# Crystals with the cubic perovskite structure that contain oxygen: calculated lattice parameter a and band gap

Table 1 gives calculated values of lattice parameter a and band gap for 15 crystals with the cubic perovskite structure that contain oxygen. The calculations used LAK and were run in VASP. The mean atomic mass is not a calculated result. It follows directly from the chemical formula.

| crystal | mean atomic mass (u) | a (Å) | band gap (eV) |
|---|---|---|---|
| SrNbO3 | 45.7 | 4.11 | 0.0 |
| BaGeO3 | 51.6 | 3.97 | 0.0 |
| SrPbO3 | 68.6 | 4.28 | 0.0 |
| BaNbO3 | 55.6 | 4.17 | 0.0 |
| ZrCdO3 | 50.3 | 4.13 | 0.0 |
| BaTaO3 | 73.3 | 4.14 | 0.0 |
| BaRuO3 | 57.3 | 4.09 | 0.0 |
| MgSnO3 | 38.2 | 4.00 | 1.7 |
| GeSnO3 | 47.9 | 4.05 | 2.1 |
| BaTiO3 | 46.6 | 4.05 | 2.2 |
| LiNbO3 | 29.6 | 3.96 | 2.2 |
| ZrSnO3 | 51.6 | 4.19 | 2.3 |
| SrTiO3 | 36.7 | 3.94 | 2.4 |
| CaSnO3 | 41.4 | 4.03 | 2.9 |
| HfPbO3 | 86.7 | 4.15 | 3.0 |

The data show a tendency for the lattice parameter a and the mean atomic mass to move together. A crystal with a larger lattice parameter a mostly has a higher mean atomic mass. The trend does not hold for SrNbO3 relative to BaGeO3. The lattice parameter a is larger for SrNbO3 (4.11 Å) than for BaGeO3 (3.97 Å). The mean atomic mass of SrNbO3 (45.7 u) is nonetheless lower than that of BaGeO3 (51.6 u). The tendency also fails for ZrSnO3 and BaTaO3. Of the two, ZrSnO3 has the larger lattice parameter a, at 4.19 Å, while BaTaO3 has 4.14 Å. The mean atomic mass of ZrSnO3, at 51.6 u, is lower than that of BaTaO3, at 73.3 u. The lattice parameter a is almost identical for ZrCdO3 (4.13 Å) and BaTaO3 (4.14 Å). The mean atomic mass, by contrast, is 50.3 u for ZrCdO3 and 73.3 u for BaTaO3.